Each row is one of 10 crystals that contain tin. The columns hold the density of states near the Fermi level and mean nearest-neighbour distance. We calculated them in CP2K 2026.2 with PBE+D3(BJ).

| crystal | structure | DOS within 0.2 eV of the Fermi level (states/eV per atom) | mean nearest-neighbour distance (Å) |
|---|---|---|---|
| CuAuSn8 | C222 | 0.431 | 2.8178 |
| Sn2NClF4 | Pmmm | 0.712 | 2.1497 |
| SnP | P-3m1 | 0.171 | 2.4294 |
| GeSn4C3 | P-4m2 | 0.127 | 2.2797 |
| SnPbTeO2 | I4mm | 0.360 | 2.4638 |
| ZnSnAs2 | R3m | 0.065 | 2.5137 |
| AuSn | NiAs type | 0.323 | 2.8394 |
| AgAu2Sn | P-6m2 | 0.468 | 2.7531 |
| Ag2AuSn3 | Cmmm | 0.387 | 3.0657 |
| Cu2AgSn | Pm | 0.265 | 2.6786 |

The highest density of states near the Fermi level belongs to Sn2NClF4 (0.712 states/eV per atom). The lowest density of states near the Fermi level belongs to ZnSnAs2 (0.065 states/eV per atom). The density of states near the Fermi level and the mean nearest-neighbour distance do not follow each other in any clear way in this set.